For this report I calculated the effective electron mass and minimum direct gap of 14 crystals that contain cadmium, using PBEsol in VASP, and the results are gathered in the table below. The mean atomic mass was not calculated but simply worked out from each formula.

```
crystal      structure  electron mass (mₑ)  mean atomic mass (u)  minimum direct gap (eV)
CdCu2SiSe4         I-4                 0.1                  72.9                      0.4
Zn2CdTeSe2        P3m1                 0.1                  88.1                      0.5
Cd3HgS4             Cm                 0.1                  83.3                      0.6
MgCdO2             R3m                 0.2                  42.2                      0.7
MgZn3Cd3Se7        R3m                 0.1                  79.3                      0.8
Cd2PbSe3          P3m1                 0.2                 111.5                      1.0
Ga2CdS4           Cccm                 0.1                  54.3                      1.0
Mg3Zn2CdTe6       P3m1                 0.1                  90.1                      1.1
Zn2Cd5S7           R3m                 0.1                  65.5                      1.1
CdCS3             R-3c                 0.5                  44.1                      1.4
Mg4CdO5             Cm                 0.3                  29.0                      1.9
Mg3CdSe4         P-43m                 0.2                  62.7                      1.9
Sr2CdWO6         Fm-3m                 2.1                  56.7                      3.1
Hf2ZnCdO6           R3                 0.4                  63.1                      3.5
```

The minimum direct gap ranges from 0.4 eV for CdCu2SiSe4 up to 3.5 eV for Hf2ZnCdO6. On the whole, crystals with a larger effective electron mass also have a larger minimum direct gap, although the pattern is not perfect. MgCdO2 and Mg3Zn2CdTe6 are a case where the tendency fails, since MgCdO2 has the larger effective electron mass (0.2 mₑ compared with 0.1 mₑ) but a minimum direct gap that is smaller (0.7 eV compared with 1.1 eV).